For 9 crystals of space group P3m1 that contain sulfur I calculated the longitudinal speed of sound and mean nearest-neighbour distance with LDA, using CP2K, and the following table sets out the results.

| crystal | longitudinal speed of sound (km/s) | mean nearest-neighbour distance (Å) |
|---|---|---|
| Zn5HgS6 | 4.932 | 2.313 |
| ZnHgS2 | 4.038 | 2.354 |
| Zn3HgSe2S2 | 4.279 | 2.364 |
| Zn2HgSeS2 | 4.156 | 2.366 |
| Zn2Hg2SeS3 | 3.863 | 2.384 |
| ZnCd2S3 | 4.537 | 2.403 |
| Cd2HgS3 | 3.866 | 2.514 |
| CdHgTeS | 3.243 | 2.593 |
| CdHg2Te2S | 3.074 | 2.656 |

Of the crystals in the table, CdHg2Te2S has the largest mean nearest-neighbour distance (2.656 Å) and Zn5HgS6 the smallest (2.313 Å). Where the mean nearest-neighbour distance is larger, the longitudinal speed of sound is mostly lower. I would point to ZnCd2S3 and ZnHgS2 as a case that goes against this. Although ZnCd2S3 has the larger mean nearest-neighbour distance (2.403 Å, compared with 2.354 Å), its longitudinal speed of sound (4.537 km/s) is higher than that of ZnHgS2 (4.038 km/s).